## Calculated density and mean nearest-neighbour distance of crystals that contain niobium

The density and mean nearest-neighbour distance of 11 crystals that contain niobium are given below. These values come from calculations with SevenNet-l3i5 in SevenNet. The mean atomic masses require no calculation. They are taken from the formulas.

| crystal | structure | density (g/cm³) | mean nearest-neighbour distance (Å) | mean atomic mass (u) |
|---|---|---|---|---|
| Ti2Ta3NbN6 | P-6m2 | 10.737 | 2.184 | 67.96 |
| Ti3Nb3Si2C4 | P3m1 | 5.755 | 2.251 | 43.88 |
| TaNbB4 | Immm | 9.420 | 2.014 | 52.85 |
| NbSi4Ge6Sn | C222 | 4.459 | 2.455 | 63.31 |
| BaCaNb2O6 | Amm2 | 5.487 | 2.166 | 45.92 |
| TaNbP2 | Pc | 8.695 | 2.538 | 83.95 |
| TaNb3Se8 | P2/m | 6.720 | 2.600 | 90.95 |
| Ta2NbN3 | R32 | 12.496 | 2.223 | 82.80 |
| NbW2Mo2 | Cm | 13.209 | 2.705 | 130.50 |
| TiNbPb2O6 | R3m | 8.139 | 2.117 | 65.12 |
| TiNbV2O8 | P2/m | 4.623 | 1.972 | 30.89 |

The density and the mean atomic mass go roughly hand in hand here. A higher density generally comes with a higher mean atomic mass. Ti2Ta3NbN6 and TaNb3Se8 run against this tendency. Although Ti2Ta3NbN6 has the higher density (10.737 g/cm³, compared with 6.720 g/cm³ for TaNb3Se8), its mean atomic mass of 67.96 u is lower than the 90.95 u of TaNb3Se8. The atoms of TaNb3Se8 are heavier than those of Ti2Ta3NbN6. Even so, TaNb3Se8 is less dense. Its atoms take up more room, 22.48 Å³ per atom against 10.51 Å³. Density is mean atomic mass divided by volume per atom, and here the volume wins. We find the same kind of exception for Ti3Nb3Si2C4 and NbSi4Ge6Sn. Here Ti3Nb3Si2C4 has the higher density, 5.755 g/cm³ compared with 4.459 g/cm³. Its mean atomic mass should then follow the tendency. Instead, the mean atomic mass of Ti3Nb3Si2C4 is lower, at 43.88 u compared with 63.31 u for NbSi4Ge6Sn. The atoms of NbSi4Ge6Sn take up more room, 23.58 Å³ per atom against 12.66 Å³ for Ti3Nb3Si2C4. This is why NbSi4Ge6Sn is the less dense crystal. Its heavier atoms are not enough to change that. Density depends only on mass and volume per atom. Look at the column for the density. Its largest entry, 13.209 g/cm³, is that of NbW2Mo2. Its smallest entry, 4.459 g/cm³, is that of NbSi4Ge6Sn.